### Calculated density of states near the Fermi level, elastic constant C12 and shear modulus of crystals with the cubic perovskite structure

We calculated the density of states near the Fermi level, elastic constant C12 and shear modulus of 15 crystals with the cubic perovskite structure with PBEsol, using VASP, and collected the results in the table.

<table>
<tr><th>crystal</th><th>DOS within 0.2 eV of the Fermi level (states/eV per atom)</th><th>C12 (GPa)</th><th>shear modulus (GPa)</th></tr>
<tr><td>YAlRh3</td><td>0.902</td><td>49.5</td><td>39.0</td></tr>
<tr><td>TlBiO3</td><td>0.398</td><td>62.4</td><td>56.6</td></tr>
<tr><td>KHgCl3</td><td>0.092</td><td>23.8</td><td>9.6</td></tr>
<tr><td>SrPbO3</td><td>0.244</td><td>58.0</td><td>62.5</td></tr>
<tr><td>KTaS3</td><td>0.352</td><td>39.6</td><td>45.7</td></tr>
<tr><td>PaBaO3</td><td>0.668</td><td>72.1</td><td>18.2</td></tr>
<tr><td>CsMoF3</td><td>1.039</td><td>59.1</td><td>25.0</td></tr>
<tr><td>SrFeO3</td><td>0.225</td><td>110.1</td><td>102.2</td></tr>
<tr><td>BaCuF3</td><td>0.234</td><td>64.8</td><td>4.8</td></tr>
<tr><td>SrVO3</td><td>0.315</td><td>123.0</td><td>119.3</td></tr>
<tr><td>CaWO3</td><td>0.320</td><td>105.5</td><td>49.9</td></tr>
<tr><td>CuWO3</td><td>0.230</td><td>119.0</td><td>41.0</td></tr>
<tr><td>TaAgO3</td><td>1.305</td><td>105.2</td><td>91.7</td></tr>
<tr><td>SrTaO3</td><td>0.225</td><td>91.5</td><td>85.8</td></tr>
<tr><td>KTaSe3</td><td>0.419</td><td>33.8</td><td>34.6</td></tr>
</table>

The density of states near the Fermi level ranges from 0.092 states/eV per atom for KHgCl3 up to 1.305 states/eV per atom for TaAgO3. In this table, elastic constant C12 and density of states near the Fermi level show no clear relation. For SrPbO3 the elastic constant C12 is 58.0 GPa and the density of states near the Fermi level 0.244 states/eV per atom. For CsMoF3 these are 59.1 GPa and 1.039 states/eV per atom: nearly the same elastic constant C12, clearly different density of states near the Fermi level.